# Young's modulus, linear thermal expansion coefficient at 300 K and transverse speed of sound of crystals of three elements: calculated values

Calculations with PBEsol in VASP gave the Young's modulus, linear thermal expansion coefficient at 300 K and transverse speed of sound of 6 crystals of three elements, which the table reports.

```json
[
  {"crystal": "YCu2Pb (Heusler)", "Young's modulus (GPa)": 80, "linear thermal expansion at 300 K (×10⁻⁶/K)": 18, "transverse speed of sound (km/s)": 1.8},
  {"crystal": "MgSiSe3 (R-3)", "Young's modulus (GPa)": 82, "linear thermal expansion at 300 K (×10⁻⁶/K)": 12, "transverse speed of sound (km/s)": 2.6},
  {"crystal": "CaPd2P2 (Fmmm)", "Young's modulus (GPa)": 140, "linear thermal expansion at 300 K (×10⁻⁶/K)": 14, "transverse speed of sound (km/s)": 2.9},
  {"crystal": "Sr3SbN (Pm-3m)", "Young's modulus (GPa)": 97, "linear thermal expansion at 300 K (×10⁻⁶/K)": 13, "transverse speed of sound (km/s)": 2.9},
  {"crystal": "GaAlAs2 (P3m1)", "Young's modulus (GPa)": 101, "linear thermal expansion at 300 K (×10⁻⁶/K)": 5, "transverse speed of sound (km/s)": 3.0},
  {"crystal": "V2RuW (Heusler)", "Young's modulus (GPa)": 327, "linear thermal expansion at 300 K (×10⁻⁶/K)": 6, "transverse speed of sound (km/s)": 3.3}
]
```

The linear thermal expansion coefficient at 300 K and the transverse speed of sound tend to move in opposite directions: where the linear thermal expansion coefficient at 300 K is larger, the transverse speed of sound is mostly lower. CaPd2P2 and MgSiSe3 depart from this tendency. The linear thermal expansion coefficient at 300 K of CaPd2P2 is larger (14 ×10⁻⁶/K against 12 ×10⁻⁶/K), but its transverse speed of sound is higher (2.9 km/s against 2.6 km/s). YCu2Pb shows the largest linear thermal expansion coefficient at 300 K in the table, 18 ×10⁻⁶/K. The smallest linear thermal expansion coefficient at 300 K, 5 ×10⁻⁶/K, belongs to GaAlAs2.